# The formation energy and band gap of crystals of space group Amm2 that contain tin

Calculations with PBEsol in Quantum ESPRESSO gave the formation energy and band gap of 8 crystals of space group Amm2 that contain tin. The table below shows the results. The mean atomic mass depends only on the formula. The calculations do not affect it.

| crystal | formation energy (eV/atom) | mean atomic mass (u) | band gap (eV) |
|---|---|---|---|
| Li8SiSnO8 | −2.16 | 18.4 | 3.4 |
| SrZr2SnO6 | −2.93 | 48.5 | 3.3 |
| SnH5CBr3N2 | −0.55 | 33.6 | 0.8 |
| Si5Ge2Sn | 0.07 | 50.5 | 0.0 |
| KTiSn2O6 | −1.87 | 42.0 | 0.0 |
| Ca2AgSn | −0.50 | 76.7 | 0.0 |
| Ca2GaSn | −0.62 | 67.1 | 0.0 |
| Si5GeSnC | 0.36 | 43.0 | 0.0 |

Si5GeSnC has the highest formation energy in the table (0.36 eV/atom). The lowest belongs to SrZr2SnO6 (−2.93 eV/atom). Crystals with a larger band gap mostly have a lower formation energy. SnH5CBr3N2 goes against this tendency when set beside KTiSn2O6. Its band gap is larger (0.8 eV against 0.0 eV). Its formation energy is higher (−0.55 eV/atom against −1.87 eV/atom).

Not every crystal listed here is known to be possible to make. Calculations of this kind cannot decide this, and some of the crystals exist only on paper.